Elemental crystals: density of states near the Fermi level, volume per atom, Fermi velocity and density

For each of 12 elemental crystals, density of states near the Fermi level, volume per atom, Fermi velocity and density are given. These were obtained with PBE+D3(BJ), run in Quantum ESPRESSO 7.5.

| crystal | structure | DOS within 0.2 eV of the Fermi level (states/eV per atom) | volume per atom (Å³) | mean Fermi velocity (×10⁵ m/s) | density (g/cm³) |
|---|---|---|---|---|---|
| Li | hcp | 0.472 | 18.318 | 7.6 | 0.63 |
| K | bcc | 0.726 | 68.972 | 8.4 | 0.94 |
| Al | hcp | 0.412 | 15.909 | 14.7 | 2.82 |
| S | Cmmm | 0.437 | 16.433 | 14.9 | 3.24 |
| Te | Pm-3m | 0.562 | 31.194 | 15.6 | 6.79 |
| Sn | I4_1/amd | 0.472 | 27.123 | 12.8 | 7.27 |
| Sb | hcp | 0.665 | 26.154 | 11.3 | 7.73 |
| Sb | bcc | 0.603 | 25.925 | 14.6 | 7.80 |
| Cu | hcp | 0.322 | 11.275 | 10.1 | 9.36 |
| Cu | fcc | 0.296 | 11.253 | 10.9 | 9.38 |
| Bi | Pm-3m | 0.536 | 33.586 | 17.1 | 10.33 |
| Au | fcc | 0.283 | 17.218 | 13.5 | 19.00 |

Where the volume per atom is larger, the density of states near the Fermi level is usually higher as well. The trend is not followed by Bi and Sb (hcp). The volume per atom of Bi is larger (33.586 Å³, against 26.154 Å³ for Sb (hcp)), while the density of states near the Fermi level of Bi, at 0.536 states/eV per atom, is lower than the 0.665 states/eV per atom of Sb (hcp). K has the highest density of states near the Fermi level in the table, at 0.726 states/eV per atom. Au has the lowest, at 0.283 states/eV per atom.